## Calculated density, formation energy, volume per atom and band gap of crystals of space group P3m1

For each of 7 crystals of space group P3m1, the table gives density, formation energy, volume per atom and band gap. Values are results of AM05 calculations carried out with Quantum ESPRESSO.

```
crystal     density (g/cm³)  formation energy (eV/atom)  volume per atom (Å³)  band gap (eV)
Al2PN                   2.7                      -0.608                 14.99           0.00
Ca2SbI                  3.6                      -1.235                 38.22           1.64
MgBeCd2Te4              5.1                      -0.410                 31.42           1.26
NbWC                   12.3                      -0.349                 12.97           0.00
AlGaInSb3               5.2                      -0.087                 30.91           0.00
ZnBeS2                  3.4                      -0.830                 16.75           3.01
Ca2BiI                  4.4                      -1.132                 39.58           1.54
```

The formation energy and the band gap broadly move in opposite directions: a higher formation energy usually comes with a smaller band gap. A counterexample is MgBeCd2Te4 against Al2PN: its formation energy is higher (-0.410 eV/atom against -0.608 eV/atom), but its band gap of 1.26 eV is larger than the 0.00 eV of Al2PN.